**Mean nearest-neighbour distance and net spin moment per atom for crystals that contain manganese**

Calculations with PBEsol in GPAW gave the mean nearest-neighbour distance and net spin moment per atom shown here. The set covers 15 crystals that contain manganese.

| crystal | structure | mean nearest-neighbour distance (Å) | net moment per atom (μB) |
|---|---|---|---|
| Mn2SeS | P3m1 | 2.44 | 2.5 |
| Mn2TeSe | P3m1 | 2.58 | 2.4 |
| Mn2ZnAl | P4/mmm | 2.59 | 1.3 |
| CaMn2Sb2 | P-3m1 | 2.69 | 1.2 |
| TiMnO3 | Imma | 1.97 | 1.0 |
| MnZn3 | Cu3Au type | 2.64 | 0.6 |
| MnTeSe | P2_1/c | 2.47 | 0.3 |
| Ba2TiMnO6 | Fm-3m | 2.11 | 0.3 |
| MnCoGe2 | C2/m | 2.36 | 0.2 |
| VMn3In2B4 | Cm | 2.07 | 0.2 |
| MnHg2Ge2 | Fmmm | 2.48 | 0.2 |
| MnWB8 | P2/m | 1.83 | 0.1 |
| Li3LaMn2 | P6/mmm | 2.74 | 0.0 |
| MnAl2Te4 | Fmm2 | 2.64 | 0.0 |
| MnTl2GeTe4 | I-42m | 2.83 | 0.0 |

Mean nearest-neighbour distance: 2.58 Å for Mn2TeSe, 2.59 Å for Mn2ZnAl. Net spin moment per atom: 2.4 μB and 1.3 μB. Close in the first, clearly apart in the second. In this set, the net spin moment per atom does not follow the mean nearest-neighbour distance. Among the 3 crystals that contain selenium, the mean net spin moment per atom is 1.7 μB. Among the others it is 0.4 μB.

Whether each crystal can be made is not known from these calculations. Some are paper structures only.